We used LAMMPS with Stillinger-Weber to calculate the volume per atom and lattice parameter c of 10 crystals of space group R3, and the table summarizes what came out.

\begin{tabular}{lrr}
\hline
crystal & volume per atom (Å³) & c (Å) \\
\hline
Cd6TeSe5 & 28.663 & 21.2011 \\
ZnCd5Te6 & 32.983 & 22.2174 \\
Cd6Se5S & 27.190 & 20.8320 \\
Hg6Se5S & 27.608 & 20.9390 \\
Zn3Se2S & 21.861 & 19.4046 \\
Zn6TeSeS4 & 21.894 & 19.3798 \\
Hg3SeS2 & 26.080 & 20.5546 \\
ZnCd5Se6 & 26.811 & 20.7370 \\
Zn3SeS2 & 21.009 & 19.1702 \\
Cd3Se2S & 26.705 & 20.7133 \\
\hline
\end{tabular}

There is a general tendency for the volume per atom to be larger where the lattice parameter c is larger. A counterexample is Zn3Se2S, whose lattice parameter c (19.4046 Å) is larger than that of Zn6TeSeS4 (19.3798 Å) but whose volume per atom (21.861 Å³) is smaller than the value for Zn6TeSeS4 (21.894 Å³). The lattice parameter c is largest for ZnCd5Te6 (22.2174 Å) and smallest for Zn3SeS2 (19.1702 Å). Averaged over the 5 crystals that contain cadmium, the lattice parameter c is 21.1402 Å, whereas the remaining crystals average 19.8896 Å.